Each row of the table is one of 11 arsenic-doped crystals that contain oxygen, and the columns give the gap between filled and empty levels and substitution energy. These values were obtained by calculation with PBEsol in VASP.

| crystal | crystal structure | defect | gap between filled and empty levels (eV) | substitution energy (eV) |
|---|---|---|---|---|
| La3YO6 | P3m1 | As-doped, cell of 30 atoms | 0.07 | 6.81 |
| LaCO | C2/m | As-doped, cell of 24 atoms | 0.00 | 1.90 |
| Ta3NbO10 | Amm2 | As-doped, cell of 28 atoms | 0.75 | 5.93 |
| Pt2Bi2O7 | Fd-3m | As-doped, cell of 44 atoms | 0.60 | 0.74 |
| SiCO4 | I4_1md | As-doped, cell of 24 atoms | 0.04 | 7.33 |
| TaNO | P2_1/c | As-doped, cell of 48 atoms | 0.93 | 5.89 |
| Ca3SiO5 | R3m | As-doped, cell of 27 atoms | 0.00 | 7.48 |
| BaSrTi2O6 | Pmm2 | As-doped, cell of 30 atoms | 0.00 | 8.01 |
| TiSi3O8 | Immm | As-doped, cell of 36 atoms | 0.09 | 9.70 |
| Sr3Sc2Cu2S2O5 | I4/mmm | As-doped, cell of 28 atoms | 0.00 | 1.61 |
| LiNbO3 | R3c | As-doped, cell of 40 atoms | 2.66 | 5.74 |

The gap between filled and empty levels and the substitution energy do not follow each other in any clear way across these crystals.

The defects here are neutral, and their energies are for atoms exchanged with the pure elements.